## Calculated mean nearest-neighbour distance and density for crystals that contain oxygen

For 7 crystals that contain oxygen I calculated the mean nearest-neighbour distance and density with SevenNet-l3i5, using SevenNet, and collected the results in the table below.

```
crystal,structure,mean nearest-neighbour distance (Å),density (g/cm³)
MgFeO2,P4/mmm,2.139,4.72
NaHf2BiO6,Amm2,2.089,8.00
Zn2CdO3,Cm,2.034,5.81
Ca2TiSiO6,P4/mmm,1.980,3.97
CaHfAl2O6,R32,1.942,6.15
LaNbSiGeO8,I-4m2,1.799,5.07
InBO3,R-3c,1.550,5.29
```

The mean nearest-neighbour distance ranges from 1.550 Å for InBO3 up to 2.139 Å for MgFeO2. Sorting by density doesn't put the mean nearest-neighbour distance values in any recognisable order for this table.